Calculations with PBE+D3(BJ) in VASP 6.6.1 gave the distance to the site's neighbours and change in volume per atom of the 9 point defects in crystals that contain tungsten shown below.

```
crystal    crystal structure                                              defect  mean distance to neighbours (Å)  change in volume (%)
W3MoSeS7                P3m1                                            14.3% Sb                           2.8851                  3.07
W3MoSe6S2                 Pm                          Bi-doped, cell of 24 atoms                           2.8780                  2.00
WMoTe2Se2              P-6m2  12.5% Bi, +1.2% biaxial strain in the (0001) plane                           2.8734                  0.79
WSe2                  Pmn2_1                                            12.5% Sb                           2.8094                  0.66
WMoS4                  P-6m2      25% As, −3% biaxial strain in the (0001) plane                           2.6780                  3.74
W4Se5S3                 P3m1                                              20% Cl                           2.5880                 -0.66
TiWTe2S2               P-6m2                          Se-doped, cell of 24 atoms                           2.4978                 -0.25
W3MoS8                  Pmm2                           P-doped, cell of 24 atoms                           2.4171                 -0.85
WMo3Se2S6               P3m1                                             16.7% P                           2.4167                 -1.11
```

Of all entries, W3MoSeS7 with 14.3% Sb has the largest distance to the site's neighbours, at 2.8851 Å. WMo3Se2S6 with 16.7% P has the smallest, at 2.4167 Å. Where the distance to the site's neighbours is larger, the change in volume per atom is mostly larger too. The trend does not hold for Bi-doped W3MoSe6S2 against WMoS4 with 25% As. Although Bi-doped W3MoSe6S2 has a larger distance to the site's neighbours, 2.8780 Å compared with 2.6780 Å, its change in volume per atom of 2.00 % is smaller than the 3.74 % of WMoS4 with 25% As.